The table gives density of states near the Fermi level and Fermi velocity for 16 crystals of space group Pmmm, calculated with r2SCAN in VASP. Crystal structures were relaxed with PBEsol before these calculations. The column of mean atomic mass needs no calculation, only the formula.

| crystal | DOS within 0.2 eV of the Fermi level (states/eV per atom) | mean Fermi velocity (×10⁵ m/s) | mean atomic mass (u) |
|---|---|---|---|
| Mn2FePt | 0.88 | 2.94 | 90.20 |
| TaCoIrRu | 0.78 | 4.11 | 133.29 |
| FeCo3 | 0.59 | 4.66 | 58.16 |
| TiTaAl2 | 0.56 | 4.68 | 70.70 |
| AlCuRh | 0.36 | 7.40 | 64.48 |
| Co3Pd | 0.84 | 3.54 | 70.80 |
| TiAlCoNi | 0.74 | 3.43 | 48.12 |
| GaCdCu | 0.29 | 10.87 | 81.89 |
| FeCo2Pt | 0.82 | 3.33 | 92.20 |
| CoNi2Pt | 0.95 | 3.18 | 92.85 |
| FeCoPt2 | 0.61 | 4.51 | 126.23 |
| AlRhRu | 1.23 | 3.11 | 76.99 |
| NiPdPtRu | 1.40 | 3.25 | 115.32 |
| CoNiPd2 | 0.98 | 3.20 | 82.62 |
| CoNiCu2 | 0.83 | 3.19 | 61.18 |
| Hf2GaRh | 0.79 | 4.10 | 132.40 |

A higher Fermi velocity tends to go with a lower density of states near the Fermi level, though not in every case. NiPdPtRu and Mn2FePt are an exception. The Fermi velocity of NiPdPtRu, 3.25 ×10⁵ m/s, exceeds that of Mn2FePt, 2.94 ×10⁵ m/s, yet the density of states near the Fermi level of NiPdPtRu is higher: 1.40 states/eV per atom against 0.88 states/eV per atom. Co3Pd and FeCo2Pt give one more counter-example. With the higher Fermi velocity of the two, 3.54 ×10⁵ m/s against 3.33 ×10⁵ m/s, Co3Pd still has the higher density of states near the Fermi level: 0.84 states/eV per atom against 0.82 states/eV per atom. NiPdPtRu and CoNiCu2 have nearly the same Fermi velocity (3.25 ×10⁵ m/s and 3.19 ×10⁵ m/s) but clearly different density of states near the Fermi level: 1.40 states/eV per atom against 0.83 states/eV per atom. At the top of the range in Fermi velocity stands GaCdCu, with 10.87 ×10⁵ m/s. At the bottom stands Mn2FePt, with 2.94 ×10⁵ m/s.